Crystals of space group I4/mmm that contain oxygen: calculated mean nearest-neighbour distance and formation energy

For 16 crystals of space group I4/mmm that contain oxygen, the mean nearest-neighbour distance and formation energy were calculated with MACE-MPA-0 using MACE, and the values are given below. No conclusion can be drawn from such calculations as to whether each of these crystals can be made, and some have been described only on paper.

```json
[
  {"crystal": "Hf3Ti2O10", "mean nearest-neighbour distance (Å)": 2.146, "formation energy (eV/atom)": -3.3455},
  {"crystal": "Ta2O5", "mean nearest-neighbour distance (Å)": 1.914, "formation energy (eV/atom)": -2.9135},
  {"crystal": "Ba2SrCaZr4O12", "mean nearest-neighbour distance (Å)": 2.272, "formation energy (eV/atom)": -3.3344},
  {"crystal": "Gd2BiO2", "mean nearest-neighbour distance (Å)": 2.533, "formation energy (eV/atom)": -2.7464},
  {"crystal": "LaO2", "mean nearest-neighbour distance (Å)": 2.164, "formation energy (eV/atom)": -2.6335},
  {"crystal": "BaZrNbPbO6", "mean nearest-neighbour distance (Å)": 2.243, "formation energy (eV/atom)": -2.7215},
  {"crystal": "Si2P2O", "mean nearest-neighbour distance (Å)": 1.919, "formation energy (eV/atom)": -0.7316},
  {"crystal": "Ba4BiSb2AsO12", "mean nearest-neighbour distance (Å)": 2.225, "formation energy (eV/atom)": -2.1095},
  {"crystal": "Sr4ZrHfTi2O12", "mean nearest-neighbour distance (Å)": 2.162, "formation energy (eV/atom)": -3.3505},
  {"crystal": "Li3SbO4", "mean nearest-neighbour distance (Å)": 2.035, "formation energy (eV/atom)": -1.9406},
  {"crystal": "Ba2IrO4", "mean nearest-neighbour distance (Å)": 2.232, "formation energy (eV/atom)": -2.0061},
  {"crystal": "La2MgO4", "mean nearest-neighbour distance (Å)": 2.137, "formation energy (eV/atom)": -3.3083},
  {"crystal": "Ba8Sb4H2O", "mean nearest-neighbour distance (Å)": 2.966, "formation energy (eV/atom)": -1.1893},
  {"crystal": "Zn2Cd3O5", "mean nearest-neighbour distance (Å)": 2.150, "formation energy (eV/atom)": -1.2230},
  {"crystal": "Sr2Cu3Br2O4", "mean nearest-neighbour distance (Å)": 2.307, "formation energy (eV/atom)": -1.5785},
  {"crystal": "RbCuO", "mean nearest-neighbour distance (Å)": 2.200, "formation energy (eV/atom)": -1.0494}
]
```

For Ba8Sb4H2O a mean nearest-neighbour distance of 2.966 Å was obtained, the largest in the set, and for Ta2O5 one of 1.914 Å, the smallest. The formation energy does not follow the mean nearest-neighbour distance in any clear way here. Although Ta2O5 and Si2P2O have almost equal mean nearest-neighbour distances (1.914 Å and 1.919 Å), their formation energies are clearly different, at -2.9135 eV/atom and -0.7316 eV/atom.